This table summarises the distance to the site's neighbours and change in volume per atom of 16 point defects in crystals that contain germanium. The values are not measured but were calculated with SevenNet-0 in SevenNet.

```
crystal      crystal structure                                                               defect  mean distance to neighbours (Å)  change in volume (%)
MgGeN2                  Pna2_1                                           In-doped, cell of 32 atoms                           2.1768                   2.1
Ge3N4                   P6_3/m                                                             5.56% Ag                           2.0343                   1.9
Ti2SiGe                   Pmmm  Al-doped, −1.2% biaxial strain in the (100) plane, cell of 32 atoms                           2.8035                   0.8
GeC                zinc blende                                            B-doped, cell of 32 atoms                           2.0457                   0.8
Si3GeO8                   Cmmm                                            F-doped, cell of 48 atoms                           1.9887                   0.7
Ta2W2Si5Ge3                 Pm                                                               10% Al                           2.7346                   0.6
Mn4Si3Ge                    R3                                                             8.33% As                           2.6525                   0.4
LaCu2Ge2                I4/mmm                                                               25% Al                           2.4716                   0.1
Si3Ge4Pb                  Amm2                                           Bi-doped, cell of 32 atoms                           2.7362                   0.0
SiGe3                     P3m1                                                                25% P                           2.4473                   0.0
Ni8Si3Ge                    Pm                                           Co-doped, cell of 24 atoms                           2.5574                  -0.3
Ge                     diamond                                                              1.85% P                           2.4295                  -0.4
PdGe                      Pnma                                                             6.25% Si                           2.6142                  -0.7
GeSn3O8                   C2/m                                            V-doped, cell of 48 atoms                           1.9866                  -1.2
SiGeSn2O8                   Pm                                                               25% Al                           1.9336                  -3.1
SiGe6Sn                    R3m                                            C-doped, cell of 32 atoms                           2.0584                  -3.9
```

In these data, knowledge of the change in volume per atom gives little indication of the distance to the site's neighbours. The distance to the site's neighbours ranges from 1.9336 Å for SiGeSn2O8 with 25% Al to 2.8035 Å for Al-doped Ti2SiGe.